## Crystals that contain gallium: bulk modulus, mean nearest-neighbour distance and elastic constant C33

The table lists the bulk modulus, mean nearest-neighbour distance and elastic constant C33 of 9 crystals that contain gallium, calculated with SevenNet-l3i5 in SevenNet 0.13.0.

| crystal | structure | bulk modulus (GPa) | mean nearest-neighbour distance (Å) | C33 (GPa) |
|---|---|---|---|---|
| GaWN2 | P6_3/mmc | 450 | 2.1736 | 682.1 |
| TiAl2GaO6 | R3 | 218 | 1.9178 | 337.2 |
| AlGa3In2N6 | P3m1 | 153 | 1.9813 | 314.6 |
| YGa2InO6 | R3 | 165 | 2.0256 | 240.5 |
| YGaRu3Bi | P-6m2 | 138 | 2.7250 | 240.2 |
| MgScGaO4 | R3m | 151 | 1.9909 | 227.6 |
| MgGa3Ni4 | R-3m | 137 | 2.5007 | 204.7 |
| Ga4SbAs2P | R3m | 60 | 2.4637 | 104.5 |
| Ga2In2Sb3P | R3m | 36 | 2.6218 | 72.2 |

A higher elastic constant C33 usually goes with a higher bulk modulus in this set. One exception is AlGa3In2N6 compared with YGa2InO6. Its elastic constant C33 is higher (314.6 GPa against 240.5 GPa), while its bulk modulus is lower (153 GPa against 165 GPa).